Here are 8 sheets that contain boron. For each one the table gives the mean nearest-neighbour distance and ionisation energy. These are calculated values, from LDA runs in Quantum ESPRESSO 7.5.

| crystal | form | mean nearest-neighbour distance (Å) | ionisation energy (eV) |
|---|---|---|---|
| BP | 3 layers | 1.84 | 5.3 |
| B2SbN | single layer | 1.64 | 4.7 |
| B2AsN | single layer | 1.58 | 5.4 |
| BN | turned 180°, B over a hollow | 1.44 | 5.9 |
| BAs | 2 layers | 1.93 | 5.2 |
| InB2N3 | single layer | 1.55 | 5.6 |
| BSb | single layer | 2.12 | 4.7 |
| AlBN2 | single layer | 1.53 | 5.5 |

Compare the mean nearest-neighbour distance with the ionisation energy. In most cases the crystal whose mean nearest-neighbour distance is larger has the lower ionisation energy. BAs is an exception. Its mean nearest-neighbour distance is larger than that of B2SbN (1.93 Å against 1.64 Å). Yet its ionisation energy is higher: 5.2 eV against 4.7 eV. BSb has the largest mean nearest-neighbour distance in the table, at 2.12 Å. BN has the smallest mean nearest-neighbour distance, at 1.44 Å.